Formation energy, volume per atom and band gap on the k-point mesh of crystals of space group P-3m1 that contain oxygen

The table lists the formation energy, volume per atom and band gap on the k-point mesh of 9 crystals of space group P-3m1 that contain oxygen, calculated with PBE+U in VASP 6.6.1. Gaps under 0.1 eV are given as zero.

| crystal | formation energy (eV/atom) | volume per atom (Å³) | gap on the k-point mesh (eV) |
|---|---|---|---|
| Sr3V2NiO9 | -2.70 | 12.0 | 1.47 |
| Sr3Ta2NiO9 | -3.19 | 13.2 | 3.45 |
| Sr3Nb2NiO9 | -3.03 | 13.3 | 2.75 |
| Sr5Cr5O14 | -2.64 | 13.6 | 0.00 |
| K4Zr3V2O12 | -2.90 | 14.1 | 1.34 |
| Ba5V5O14 | -2.87 | 15.1 | 0.79 |
| K3V2NiO8 | -2.10 | 15.6 | 0.00 |
| K3TmV2O8 | -2.75 | 16.9 | 3.41 |
| V2Ag4O7 | -1.25 | 17.5 | 0.60 |

With one element replaced by the next in its group, the band gap on the k-point mesh grows each time: Sr3V2NiO9 1.47 eV, Sr3Nb2NiO9 2.75 eV, Sr3Ta2NiO9 3.45 eV. A larger band gap on the k-point mesh mostly goes with a lower formation energy. Sr3V2NiO9 has a larger band gap on the k-point mesh than Ba5V5O14 (1.47 eV against 0.79 eV). Its formation energy, at -2.70 eV/atom, is nevertheless higher than the -2.87 eV/atom of Ba5V5O14.